You'll find 14 crystals that contain nickel listed below together with their elastic constant C11 and Poisson's ratio, each calculated with SevenNet-0 using SevenNet 0.13.0.

```
crystal,C11 (GPa),Poisson's ratio
TiNi8Si6Ge (R3),219,0.433
Al3CoNiPt (P4mm),180,0.425
Al5Ni3CuRh (P4mm),180,0.406
BeNiPt2 (P4/mmm),333,0.405
TaCo2Ni (R-3m),325,0.401
Al6Co2NiRu3 (P-3m1),279,0.378
CoNiRh (P3m1),371,0.364
NiPt2W (P4/mmm),314,0.363
NiCuRh (P3m1),310,0.354
MnNi3 (Cu3Au type),240,0.352
NiAg (P4/mmm),246,0.343
Fe2Co5Ni3 (P3m1),273,0.330
SrZrNi2Sb2 (R3m),112,0.327
NiSnBi2O6 (R3),166,0.301
```

There is no obvious link between the Poisson's ratio and the elastic constant C11 here. Averaged over the 3 crystals that contain aluminium, the Poisson's ratio is 0.403. For the others it is 0.361.

Bear in mind that these calculations say nothing about whether every one of these crystals can be made. Some are known only as predictions.